# Crystals that contain titanium: formation energy, volume per atom, density and density of states near the Fermi level

We report the formation energy, volume per atom, density and density of states near the Fermi level of 14 crystals that contain titanium. The values were obtained from PBEsol calculations in Quantum ESPRESSO 7.5.

| crystal | structure | formation energy (eV/atom) | volume per atom (Å³) | density (g/cm³) | DOS within 0.2 eV of the Fermi level (states/eV per atom) |
|---|---|---|---|---|---|
| TiAl2Cu | R3m | -0.08 | 14.8 | 4.634 | 0.57 |
| TiAl2 | P-3m1 | -0.15 | 16.3 | 3.464 | 0.93 |
| Ti3Al2W3 | R32 | -0.16 | 15.5 | 10.050 | 1.12 |
| Ti2CuAu | P4mm | -0.33 | 15.1 | 9.798 | 0.56 |
| Ti2Al2Cu2PdPt | P-4m2 | -0.64 | 14.0 | 8.546 | 0.47 |
| Ti5NiSi2B | Amm2 | -0.68 | 13.5 | 4.997 | 0.94 |
| Ti2Ta3C5 | C2/m | -0.84 | 10.5 | 10.998 | 0.30 |
| Ti4In2CO | P-3m1 | -1.10 | 14.3 | 6.500 | 0.55 |
| Ti2CN | P-6m2 | -1.28 | 11.3 | 4.467 | 0.35 |
| Zr2Ti2NbN5 | Immm | -1.78 | 10.6 | 6.918 | 0.40 |
| Ti4NbN5 | Immm | -1.82 | 9.6 | 6.159 | 0.42 |
| HfTi4N5 | C2/m | -1.94 | 9.8 | 7.477 | 0.40 |
| TiWO4 | Cmmm | -2.51 | 10.7 | 7.616 | 0.58 |
| SrTi3O6 | R32 | -2.95 | 11.1 | 4.879 | 0.52 |

There is a tendency for the formation energy to be higher where the volume per atom is larger. The tendency does not hold for SrTi3O6 and Ti2Ta3C5. Although SrTi3O6 has a larger volume per atom, 11.1 Å³ compared with 10.5 Å³, its formation energy of -2.95 eV/atom is lower than the -0.84 eV/atom of Ti2Ta3C5.